A look at degree of spin polarisation near the Fermi level, density of states near the Fermi level and maximum atomic spin moment in crystals of three elements

Here are 9 crystals of three elements, with their degree of spin polarisation near the Fermi level, density of states near the Fermi level and maximum atomic spin moment as calculated with r2SCAN using the unnamed plane-wave code. The atoms sit where a prior relaxation with PBE placed them.

```
crystal           degree of spin polarisation (%)  DOS within 0.2 eV of the Fermi level (states/eV per atom)  max. spin moment of an atom (μB)
Al2CoB6 (R-3m)                                 34                                                      0.204                             1.903
Mg3Cu2O5 (Immm)                               100                                                      0.505                             0.652
TiVO4 (I-4m2)                                 100                                                      0.546                             0.857
TiFeB2 (Pmn2_1)                                21                                                      0.343                             2.093
Mn2Co3Ni2 (I4mm)                                9                                                      0.875                             2.904
MnFeGe2 (P2_1)                                  7                                                      0.508                             2.711
Ni8CN (Fm-3m)                                  70                                                      1.322                             0.823
Al2CoPt (P4/mmm)                               20                                                      0.266                             1.053
ErGa5Co (P4/mmm)                               67                                                      0.857                             2.669
```

As a rule, the degree of spin polarisation near the Fermi level falls as the maximum atomic spin moment rises in this table. ErGa5Co and Al2CoPt go against this tendency. ErGa5Co has the larger maximum atomic spin moment (2.669 μB against 1.053 μB), yet its degree of spin polarisation near the Fermi level is higher than that of Al2CoPt: 67 % compared with 20 %. Although MnFeGe2 and ErGa5Co share nearly the same maximum atomic spin moment (2.711 μB and 2.669 μB), they differ clearly in degree of spin polarisation near the Fermi level, with 7 % and 67 %.